Below are mean nearest-neighbour distance and band gap of 8 sheets that contain iodine. The values come from r2SCAN+rVV10 calculations run in the unnamed code.

\begin{tabular}{lrrr}
\hline
crystal & form & mean nearest-neighbour distance (Å) & band gap (eV) \\
\hline
GeSnI2Br2 & single layer & 2.9273 & 1.883 \\
LaBiI2O2 & single layer & 2.7188 & 1.996 \\
Y2GeI2 & 3 layers & 2.9924 & 0.398 \\
Cr2InFeI4O4 & single layer & 2.2595 & 0.347 \\
NiIClO8 & 2 layers & 1.6444 & 1.814 \\
WPI & 2 layers & 2.5610 & 0.000 \\
PbI2 & single layer & 3.2376 & 2.953 \\
PbIBr & single layer & 3.1051 & 2.819 \\
\hline
\end{tabular}

As a rule, the band gap is larger in crystals whose mean nearest-neighbour distance is larger. The tendency does not hold for Y2GeI2 and LaBiI2O2. Despite a larger mean nearest-neighbour distance (2.9924 Å against 2.7188 Å), Y2GeI2 has a smaller band gap, 0.398 eV against 1.996 eV. A further case runs against the trend. NiIClO8 has a mean nearest-neighbour distance of 1.6444 Å and a band gap of 1.814 eV, while WPI has 2.5610 Å and 0.000 eV, so WPI has the larger mean nearest-neighbour distance of the two, yet its band gap is smaller. The largest band gap in the table belongs to PbI2 (2.953 eV), the smallest to WPI (0.000 eV).